In this exercise we look at 9 crystals of two elements. Their volume per atom and density of states near the Fermi level were calculated with rev-vdW-DF2, using VASP, and are listed in the table.

| crystal | volume per atom (Å³) | DOS within 0.2 eV of the Fermi level (states/eV per atom) |
|---|---|---|
| HgBr (rock salt) | 29.1 | 0.6 |
| CrBr2 (CdI2 type) | 25.2 | 1.2 |
| CuBr2 (C2/m) | 24.9 | 0.7 |
| P2Te (P4/nmm) | 21.8 | 0.4 |
| Nb3Pd (Cmmm) | 17.2 | 0.8 |
| W3N (P6_322) | 13.2 | 0.5 |
| ZnCu (NiAs type) | 12.9 | 0.3 |
| TaO2 (CdI2 type) | 12.6 | 0.7 |
| CuO (Cmce) | 10.3 | 0.8 |

- No clear connection between volume per atom and density of states near the Fermi level appears among the crystals listed.
- Grouping the crystals helps here: the 3 that contain bromine have a mean volume per atom of 26.4 Å³, the rest a mean of 14.7 Å³.
- Of all the crystals listed, HgBr has the largest volume per atom (29.1 Å³) and CuO the smallest (10.3 Å³).
- CrBr2 and CuBr2 have nearly the same volume per atom (25.2 Å³ and 24.9 Å³), but clearly different values of density of states near the Fermi level: 1.2 states/eV per atom and 0.7 states/eV per atom.